Listed are 15 point defects in crystals that contain niobium with their outward shift of the neighbours and defect formation energy, all calculated with r2SCAN as implemented in the unnamed plane-wave code.

| crystal | crystal structure | defect | mean outward shift of neighbours (Å) | defect formation energy (eV) |
|---|---|---|---|---|
| Ta3Nb2C5 | R-3m | Ta vacancy (site 2 of 2), cell of 39 atoms | 0.05 | 4.5 |
| Li4Nb3Mn3Te2O16 | Cm | O vacancy (site 2 of 12), cell of 27 atoms | 0.08 | 3.8 |
| ZrTiNbN3 | Imm2 | N vacancy (site 1 of 3), cell of 29 atoms | 0.03 | 2.8 |
| ZrNbN2 | P-6m2 | Nb vacancy, cell of 35 atoms | 0.13 | 3.4 |
| TiNbB2 | Amm2 | Ti vacancy, cell of 27 atoms | 0.04 | 5.1 |
| ScNbC2 | R-3m | Sc-on-Nb antisite, cell of 28 atoms | 0.06 | 1.3 |
| Zr2Hf2NbN5 | R3m | N vacancy (next to 3 Nb and 3 Zr), cell of 39 atoms | −0.04 | 2.5 |
| TiTaNb2C4 | P4mm | C vacancy (next to 5 Nb and 1 Ti), cell of 31 atoms | 0.08 | 0.7 |
| Nb2CN | Pmm2 | N vacancy, cell of 31 atoms | 0.04 | 3.5 |
| Nb3Sn | Pm-3n | Nb-on-Sn antisite, cell of 32 atoms | −0.02 | 0.7 |
| Nb2Si3C5 | Imm2 | Si vacancy (site 2 of 2), cell of 29 atoms | 0.31 | 1.4 |
| HfNbC2 | P4/mmm | C vacancy (next to 4 Hf and 2 Nb), cell of 31 atoms | 0.08 | 1.4 |
| TaNbO5 | Immm | O vacancy (site 1 of 5), cell of 41 atoms | 0.10 | 5.5 |
| Nb2Al3Ni | P6_3/mmc | Al-on-Ni antisite, cell of 36 atoms | 0.12 | 0.8 |
| Ti5Nb | P6/mmm | Ti-on-Nb antisite, cell of 36 atoms | 0.00 | 0.0 |

The outward shift of the neighbours of the Si vacancy in Nb2Si3C5, 0.31 Å, is the largest outward shift of the neighbours listed, while that of the N vacancy in Zr2Hf2NbN5, −0.04 Å, is the smallest outward shift of the neighbours. No clear link between defect formation energy and outward shift of the neighbours appears among these crystals.